Crystals that contain oxygen compared by band gaps

Calculated values of band gaps for 7 crystals that contain oxygen are collected in the table. The calculations used BLYP+D3 in SIESTA. The crystal structures were relaxed beforehand with another method, PBEsol. Unlike the other columns, the mean atomic mass comes from the formula, not from the calculations.

```
crystal,structure,mean atomic mass (u),band gap (eV)
BPO4,P3_121,18,7.42
AlInO3,R3c,38,2.57
LiO,P6_3/mmc,11,2.29
NaLiO2,Cmcm,15,2.15
NaLi3O4,C2/m,13,2.12
Na7LiO8,C2/m,18,2.01
NaO,P6_3/mmc,19,1.91
```

Comparing the band gap with the mean atomic mass row by row gives no clear pattern. With 7.42 eV, BPO4 has the largest band gap in the table, while NaO has the smallest, 1.91 eV. A mean band gap of 2.05 eV belongs to the 4 crystals that contain sodium. For the remaining crystals it is 4.09 eV.